**Crystals of space group I4/m that contain tungsten: lattice parameter a and band gap**

Here we list lattice parameter a and band gap for 9 crystals of space group I4/m that contain tungsten. The calculations used LDA and were run in VASP.

| crystal | a (Å) | band gap (eV) |
|---|---|---|
| Sr2CuWO6 | 5.31 | 0.0 |
| Sr2NiWO6 | 5.46 | 0.3 |
| Sr2CoWO6 | 5.47 | 0.0 |
| Sr2MgWO6 | 5.50 | 3.0 |
| Ni4W | 5.62 | 0.0 |
| Sr2CdWO6 | 5.65 | 3.0 |
| Ba2CaWO6 | 5.83 | 2.9 |
| Pt4W | 6.19 | 0.0 |
| WMo4 | 6.98 | 0.0 |

In this table, the band gap says little about the lattice parameter a.

Measured band gaps are usually larger than those calculated with LDA.